For 13 crystals of three elements, density and volume per atom were calculated with PBEsol using VASP 6.6.1. The results are tabulated below.

```
crystal    structure  density (g/cm³)  volume per atom (Å³)
Ga3In5Te8         C2            6.326                29.597
Ba3SnS5       I4/mcm            4.572                27.886
BaLaSi4       P6/mmm            4.739                22.691
Mg7CdSi4       P-43m            2.598                21.032
MnGe3S4         Pmmm            4.531                18.372
Sc3ZnC         Pm-3m            3.969                17.761
CaCd5O6        P-62m            6.252                15.452
Ru2W3Mo         Amm2           15.693                14.983
Nb3Si4As2       C222            6.697                14.903
CoIr2Ru2         R3m           16.307                13.146
Zr3NbC4         R-3m            7.019                12.262
Ta4Nb3C7        R-3m           11.733                10.985
VMnC           I-4m2            6.590                 9.902
```

The volume per atom and the density largely run against each other: a larger volume per atom usually comes with a lower density. Ga3In5Te8 departs from this. Its volume per atom is larger than that of Sc3ZnC (29.597 Å³ against 17.761 Å³), yet its density is higher (6.326 g/cm³ against 3.969 g/cm³). Although Ga3In5Te8 has the larger volume per atom, it is the denser of the two because its atoms are heavier on average, 112.8 u against 42.5 u for Sc3ZnC. Likewise, Ru2W3Mo combines a larger volume per atom than VMnC (14.983 Å³ versus 9.902 Å³) with a higher density (15.693 g/cm³ versus 6.590 g/cm³). Ru2W3Mo is denser than VMnC because its mean atomic mass, 141.6 u, exceeds that of VMnC, 39.3 u, by enough to offset its larger volume per atom. The highest density is found for CoIr2Ru2 and the lowest density for Mg7CdSi4, at 16.307 g/cm³ and 2.598 g/cm³. With almost equal volume per atom, 14.983 Å³ for Ru2W3Mo and 14.903 Å³ for Nb3Si4As2, the two differ clearly in density: 15.693 g/cm³ against 6.697 g/cm³.